# Calculated maximum atomic spin moment and gap between filled and empty levels, point defects in crystals that contain oxygen

Calculated values of maximum atomic spin moment and gap between filled and empty levels for 6 point defects in crystals that contain oxygen are given below. All runs used r2SCAN in the unnamed plane-wave code. Structures used here came from an earlier relaxation with r2SCAN+rVV10.

| crystal | crystal structure | defect | max. spin moment of an atom (μB) | gap between filled and empty levels (eV) |
|---|---|---|---|---|
| NiIClO8 | R3 | N-doped, cell of 33 atoms | 1.664 | 1.205 |
| MoO3 | P2_1/m | In-doped, cell of 32 atoms | 1.519 | 0.994 |
| CrO3 | Ama2 | Cr vacancy, cell of 31 atoms | 0.549 | 0.897 |
| HgO | P3_221 | 16.7% Co | 2.550 | 0.107 |
| CuSiO3 | Pmma | Fe-doped, cell of 30 atoms | 3.803 | 0.000 |
| MgO | rock salt | Mg vacancy, cell of 53 atoms | 0.200 | 0.000 |

The maximum atomic spin moment ranged from 0.200 μB for the Mg vacancy in MgO up to 3.803 μB for Fe-doped CuSiO3. No clear tendency linked the gap between filled and empty levels to the maximum atomic spin moment among these crystals.